**Crystals of space group Imm2: calculated mean nearest-neighbour distance and density**

Below, 8 crystals of space group Imm2 are listed together with their mean nearest-neighbour distance and density, which were obtained from SevenNet-l3i5 calculations in SevenNet.

| crystal | mean nearest-neighbour distance (Å) | density (g/cm³) |
|---|---|---|
| LuScAl2O6 | 1.94 | 6.17 |
| Hf2GeSnO8 | 1.99 | 7.82 |
| BaTiSnPbO6 | 2.07 | 6.53 |
| Zn3TeSe2 | 2.52 | 5.23 |
| Cd3TeSe2 | 2.72 | 5.40 |
| Hg3TeSe2 | 2.74 | 7.47 |
| Mg2PbTe2Se | 2.79 | 4.47 |
| La2AlPtSn2 | 2.88 | 7.62 |

- The mean nearest-neighbour distance ranges from 1.94 Å for LuScAl2O6 to 2.88 Å for La2AlPtSn2.
- No consistent trend of the density with the mean nearest-neighbour distance could be identified in the table.
- A steady rise of the mean nearest-neighbour distance is found down the group in the series Zn3TeSe2 2.52 Å, Cd3TeSe2 2.72 Å, Hg3TeSe2 2.74 Å.